**A look at minimum direct gap and effective hole mass across crystals that contain cadmium**

Below you'll find the minimum direct gap and effective hole mass of 17 crystals that contain cadmium. Everything was calculated in VASP at the r2SCAN+rVV10 level. Before any of this, the crystal structures were relaxed using r2SCAN.

| crystal | structure | minimum direct gap (eV) | hole mass (mₑ) |
|---|---|---|---|
| MgCdSiGeO6 | R3 | 4.005 | 1.989 |
| InCdBr3 | Pnma | 2.551 | 2.508 |
| CdZnS2 | Ima2 | 1.849 | 0.408 |
| ZnCd5SeS5 | P2 | 1.476 | 0.354 |
| ZnIn4CdSe8 | C2 | 1.392 | 0.329 |
| ZnCdSe2 | P-4m2 | 1.245 | 0.248 |
| ZnCdSeS | P3m1 | 1.239 | 0.384 |
| CdCu2SiSeS3 | Cm | 1.223 | 0.525 |
| ZnCd2HgS4 | P3m1 | 1.011 | 0.337 |
| TiCdN2 | P3m1 | 0.983 | 0.404 |
| Cd5TeSe2S2 | I-4m2 | 0.873 | 0.280 |
| Cd4Te3Se | P3m1 | 0.775 | 0.229 |
| Zn3Cd3Te5Se | P3m1 | 0.715 | 0.279 |
| Cd3Te2S | Cm | 0.664 | 0.220 |
| CdCu2SiTe3Se | Cm | 0.637 | 0.210 |
| ZnCd2HgTe4 | P3m1 | 0.634 | 0.153 |
| NaCdSb | P4/nmm | 0.428 | 0.168 |

There's a general trend here: the larger the minimum direct gap, the larger the effective hole mass, more or less. ZnCd5SeS5 and CdCu2SiSeS3 don't follow the trend. The minimum direct gap of ZnCd5SeS5 is 1.476 eV, that of CdCu2SiSeS3 1.223 eV, yet ZnCd5SeS5 has the smaller effective hole mass: 0.354 mₑ against 0.525 mₑ. Compare ZnIn4CdSe8 with TiCdN2 as well: ZnIn4CdSe8 has a larger minimum direct gap, 1.392 eV against 0.983 eV, and still its effective hole mass of 0.329 mₑ is smaller than the 0.404 mₑ we get for TiCdN2. Of the crystals listed, 6 contain tellurium. Their minimum direct gap averages 0.716 eV, against 1.582 eV for the remaining ones. The range of minimum direct gap runs from 0.428 eV for NaCdSb up to 4.005 eV for MgCdSiGeO6.